**Values of surface energy and mean nearest-neighbour distance for films that contain cadmium**

Each row holds one of 11 films that contain cadmium. The columns give surface energy and mean nearest-neighbour distance. The values come from calculations with PET-OMAD-S in UPET.

| crystal | crystal structure | film | surface energy (J/m²) | mean nearest-neighbour distance (Å) |
|---|---|---|---|---|
| MgCdTe2(11-20) | R3m | 13.9 Å | 0.30 | 2.76 |
| Cd2SeS(110) | P4/mmm | 11.0 Å | 0.28 | 2.69 |
| Zn4CdSeS4(11-20) | R3m | 7.9 Å | 0.36 | 2.31 |
| GaCdSbSe(11-20) | R3m | 19.4 Å | 0.40 | 2.54 |
| ZnCdHgTe3(11-20) | P3m1 | 4.5 Å | 0.19 | 2.66 |
| Mg4CdAg5(110) | P4/mmm | 4.8 Å | 0.86 | 2.80 |
| CsCd4As3(11-20) | R-3m | 9.0 Å | 0.37 | 2.77 |
| CdTe(110) | zinc blende | 7.0 Å | 0.28 | 2.77 |
| SrZnCdAs2(11-20) | P3m1 | 8.6 Å | 0.61 | 2.65 |
| CdS(110) | zinc blende | 16.7 Å | 0.42 | 2.49 |
| CdPb4Te5(110) | I4/m | 7.1 Å | 0.29 | 2.94 |

The mean nearest-neighbour distance ranges from 2.31 Å for Zn4CdSeS4(11-20) to 2.94 Å for CdPb4Te5(110). No clear link between the mean nearest-neighbour distance and the surface energy appears in these data. Compare ZnCdHgTe3(11-20) and SrZnCdAs2(11-20). Their mean nearest-neighbour distance is almost equal: 2.66 Å and 2.65 Å. Their surface energy is not: 0.19 J/m² and 0.61 J/m².